Table of surface energy, ionisation energy, mean nearest-neighbour distance and band gap for films with (10-10) faces

Here we look at 15 films with (10-10) faces. The table shows their surface energy, ionisation energy, mean nearest-neighbour distance and band gap. We calculated these values with r2SCAN, using the unnamed plane-wave code.

| crystal | crystal structure | film | surface energy (J/m²) | ionisation energy (eV) | mean nearest-neighbour distance (Å) | band gap (eV) |
|---|---|---|---|---|---|---|
| CsIBr2(10-10) | R-3m | 11.1 Å | 0.112 | 6.1 | 2.9662 | 2.13 |
| In2S3(10-10) | R-3c | 7.6 Å | 0.332 | 6.6 | 2.4773 | 1.92 |
| AlGaInAs3(10-10) | P6_3mc | 3.5 Å | 0.493 | 5.3 | 2.4313 | 1.90 |
| Mg2SnS3(10-10) | P-3m1 | 6.6 Å | 0.482 | 6.0 | 2.4312 | 2.62 |
| MgZnSe2(10-10) | R-3m | 5.5 Å | 0.431 | 5.2 | 2.4191 | 1.31 |
| AcN(10-10) | wurtzite | 3.7 Å | 0.746 | 1.9 | 2.4067 | 0.41 |
| LiAgCl2(10-10) | R-3m | 6.4 Å | 0.343 | 6.2 | 2.3801 | 1.79 |
| In6PN5(10-10) | P31m | 5.5 Å | 1.433 | 5.2 | 2.1208 | 0.90 |
| CdO(10-10) | wurtzite | 6.3 Å | 0.861 | 6.1 | 2.1046 | 0.91 |
| MoBiF6(10-10) | R-3 | 4.9 Å | 0.288 | 5.4 | 2.0674 | 1.98 |
| K2TiF6(10-10) | P-3m1 | 9.9 Å | 0.246 | 7.8 | 2.0581 | 5.45 |
| GaIn5N6(10-10) | P31m | 5.2 Å | 1.632 | 5.1 | 2.0352 | 0.48 |
| MgZn3Cd2O6(10-10) | P31m | 5.1 Å | 1.025 | 5.8 | 1.9383 | 1.79 |
| AlInO3(10-10) | P6_3/mmc | 11.3 Å | 1.173 | 5.7 | 1.9079 | 1.90 |
| ZnO(10-10) | wurtzite | 5.7 Å | 1.030 | 5.9 | 1.8711 | 1.68 |

- There is a tendency in the table. Crystals with a higher ionisation energy generally show a larger band gap. It holds for most crystals, but not necessarily for all.
- Be careful with this trend. For CdO(10-10), the ionisation energy is 6.1 eV and the band gap is 0.91 eV. For AlGaInAs3(10-10), the ionisation energy is 5.3 eV and the band gap is 1.90 eV. Here the higher ionisation energy comes with a band gap that is smaller.
- LiAgCl2(10-10) and MoBiF6(10-10) give a further exception. Look first at the ionisation energy. LiAgCl2(10-10) has 6.2 eV, and MoBiF6(10-10) has 5.4 eV. Now look at the band gap. LiAgCl2(10-10) has 1.79 eV, and MoBiF6(10-10) has 1.98 eV. So the band gap of LiAgCl2(10-10) is smaller, even though its ionisation energy is higher.